# Calculated band gap, volume per atom and effective electron mass for crystals that contain magnesium

The table lists band gap, volume per atom and effective electron mass for 12 crystals that contain magnesium, calculated with PBEsol in the unnamed plane-wave code.

| crystal | structure | band gap (eV) | volume per atom (Å³) | electron mass (mₑ) |
|---|---|---|---|---|
| MgSiO3 | P2_1/c | 4.7 | 10.444 | 0.42 |
| MgCdGeSnO6 | R3 | 1.6 | 10.973 | 0.23 |
| Mg4SiGeO8 | I-4 | 3.8 | 11.615 | 0.38 |
| MgGeN2 | I-42d | 2.6 | 11.774 | 0.23 |
| MgZn2Cd2O5 | Cm | 0.4 | 13.313 | 0.11 |
| CaMgC4 | Cmmm | 1.7 | 14.807 | 0.46 |
| Mg2InCuS4 | I-42m | 1.1 | 21.622 | 0.18 |
| Mg2Zn2SeS3 | P3m1 | 1.8 | 21.649 | 0.18 |
| Mg3Cd3SeS5 | P3m1 | 1.2 | 24.186 | 0.17 |
| Mg2Zn4Te3S3 | Cm | 0.7 | 24.738 | 0.18 |
| Mg2Zn2CdSe5 | Imm2 | 1.4 | 24.936 | 0.13 |
| CaMg2ZnCd2Se6 | Cm | 1.5 | 27.390 | 0.15 |

The volume per atom and the effective electron mass tend to move in opposite directions across the table. Mg2Zn4Te3S3 and MgZn2Cd2O5 go against this: Mg2Zn4Te3S3 has the larger volume per atom (24.738 Å³ against 13.313 Å³), yet its effective electron mass is larger, 0.18 mₑ against 0.11 mₑ. The same holds for CaMgC4 and MgCdGeSnO6. With 14.807 Å³, CaMgC4 has a larger volume per atom than MgCdGeSnO6 at 10.973 Å³, but its effective electron mass of 0.46 mₑ is larger than the value of 0.23 mₑ found for MgCdGeSnO6. The band gaps here come from PBEsol, which usually gives values smaller than those measured. The calculations leave open whether all of these crystals can be made. A few exist only on paper.